For 9 crystals that contain sulfur, the maximum zone-centre phonon frequency without LO shift and Young's modulus were calculated with PET-MAD-S 1.6+D3(BJ), using UPET. The values are given in the table below.

<table>
<tr><th>crystal</th><th>max. phonon at Γ, no LO shift (cm⁻¹)</th><th>Young's modulus (GPa)</th></tr>
<tr><td>Rb2TaNbS6 (Fm-3m)</td><td>464</td><td>121</td></tr>
<tr><td>Al8Se7S (P3m1)</td><td>456</td><td>57</td></tr>
<tr><td>W3MoSe2S6 (Imm2)</td><td>429</td><td>77</td></tr>
<tr><td>ZrSn3Se4S4 (P3m1)</td><td>352</td><td>57</td></tr>
<tr><td>ZrPtSe2S2 (Pm)</td><td>351</td><td>53</td></tr>
<tr><td>HgS (P3_221)</td><td>337</td><td>36</td></tr>
<tr><td>HfS2 (CdI2 type)</td><td>324</td><td>58</td></tr>
<tr><td>Hf3Se2S4 (P3m1)</td><td>321</td><td>48</td></tr>
<tr><td>Sb2S3 (R-3m)</td><td>293</td><td>52</td></tr>
</table>

For most entries, a higher maximum zone-centre phonon frequency without LO shift is accompanied by a higher Young's modulus. An exception is found in ZrPtSe2S2 and HfS2: ZrPtSe2S2 has the higher maximum zone-centre phonon frequency without LO shift of the two (351 cm⁻¹ against 324 cm⁻¹), yet its Young's modulus is lower than that of HfS2 (53 GPa against 58 GPa). Another deviation is observed for HgS relative to Sb2S3. The maximum zone-centre phonon frequency without LO shift of HgS is higher (337 cm⁻¹ versus 293 cm⁻¹), whereas the Young's modulus of HgS, at 36 GPa, is lower than that of Sb2S3, at 52 GPa. Of the crystals listed, Rb2TaNbS6 has the highest Young's modulus, at 121 GPa, and HgS the lowest, at 36 GPa.